Calculated values of Young's modulus, formation energy, maximum zone-centre phonon frequency without LO shift and transverse speed of sound for 6 crystals of two elements are collected in the table. All calculations used HSE06 and were run in the unnamed plane-wave code.

| crystal | structure | Young's modulus (GPa) | formation energy (eV/atom) | max. phonon at Γ, no LO shift (cm⁻¹) | transverse speed of sound (km/s) |
|---|---|---|---|---|---|
| NbMo | CsCl type | 175.08 | −0.1387 | 262.1 | 2.583 |
| WMo | CsCl type | 405.16 | −0.0124 | 189.3 | 3.258 |
| RhSn2 | fluorite | 94.16 | −0.5419 | 165.2 | 1.960 |
| PdSn2 | fluorite | 66.28 | −0.4532 | 140.8 | 1.686 |
| ThBi | NiAs type | 78.19 | −0.7200 | 123.5 | 1.675 |
| Al2Co | antifluorite | 137.56 | −0.0788 | 333.9 | 3.482 |

Ordered by maximum zone-centre phonon frequency without LO shift, the crystals fall roughly into the same order of transverse speed of sound. One departure from this trend concerns NbMo and WMo. Although the maximum zone-centre phonon frequency without LO shift of NbMo is higher (262.1 cm⁻¹ versus 189.3 cm⁻¹), its transverse speed of sound is lower (2.583 km/s versus 3.258 km/s). Al2Co has the highest transverse speed of sound in the table, at 3.482 km/s, and ThBi the lowest, at 1.675 km/s.